**Values of band gap, lattice parameter a and effective electron mass for crystals of space group Fm-3m that contain fluorine**

The following 8 crystals of space group Fm-3m that contain fluorine are shown with band gap, lattice parameter a and effective electron mass. The calculations used r2SCAN and were run in VASP. The mean atomic mass was not calculated with the other values. It is taken from the formula.

```
crystal,band gap (eV),a (Å),mean atomic mass (u),electron mass (mₑ)
RbKCd2F6,3.8,8.827,46,0.455
Rb2InAgF6,2.2,8.919,51,0.463
Rb2NaAlF6,8.2,8.260,33,0.494
KInAg2F6,2.8,8.893,48,0.552
K3InF6,6.1,9.061,35,0.585
Rb2GeF6,7.2,8.493,40,0.642
K2GeF6,7.3,8.135,29,0.670
K2PdF6,2.6,8.187,33,1.963
```

Of these crystals, K2PdF6 has the largest effective electron mass, at 1.963 mₑ. RbKCd2F6 has the smallest effective electron mass, at 0.455 mₑ. A higher mean atomic mass goes with a smaller effective electron mass in most cases here.

An exception is Rb2GeF6. It has a higher mean atomic mass than Rb2NaAlF6 (40 u and 33 u), yet a larger effective electron mass (0.642 mₑ and 0.494 mₑ). The table can be split by whether the crystals contain rubidium. The 4 that do have a mean effective electron mass of 0.514 mₑ. The others have a mean of 0.943 mₑ.